### Table of films with (10-10) faces with their minimum direct gap and electron affinity

This covers 13 films with (10-10) faces. The minimum direct gap and electron affinity in the table were all obtained from LDA calculations in CP2K 2026.2. The crystal structures were relaxed beforehand with a different method, r2SCAN.

```
crystal            crystal structure             film  minimum direct gap (eV)  electron affinity (eV)
InSb(10-10)                 wurtzite            8.0 Å                    0.738                    4.10
Mg3Se2S(10-10)                 P-3m1           13.1 Å                    0.597                    4.01
ZnTe(10-10)                   P6_3mc            7.4 Å                    1.460                    3.89
MgTe(10-10)                 wurtzite           15.8 Å                    2.246                    3.87
MgS(10-10)                    P6_3mc            3.5 Å                    0.999                    3.78
Ge3Sn(10-10)                   P-3m1  7.2 Å, H-capped                    0.651                    3.53
ZrSiC2(10-10)                 P6_3mc            8.5 Å                    0.493                    3.22
Al5GaN6(10-10)                  P31m            9.4 Å                    2.896                    3.12
MgO(10-10)                  wurtzite           14.3 Å                    2.806                    2.90
Cs2MgCdBr6(10-10)              P-3m1           13.1 Å                    3.204                    2.82
Al2GaB3N6(10-10)                P31m           12.8 Å                    2.654                    2.57
CsCaBr3(10-10)              P6_3/mmc           20.0 Å                    4.063                    2.27
SiC(10-10)                    P6_3mc  8.0 Å, H-capped                    2.793                    2.19
```

- InSb(10-10) has the largest electron affinity in the table (4.10 eV), and SiC(10-10) has the smallest electron affinity (2.19 eV).
- Going up in electron affinity, the minimum direct gap mostly goes down: a larger electron affinity tends to come with a smaller minimum direct gap.
- ZnTe(10-10) doesn't fit that tendency. Its electron affinity is larger than that of ZrSiC2(10-10) (3.89 eV against 3.22 eV), yet its minimum direct gap is larger (1.460 eV against 0.493 eV).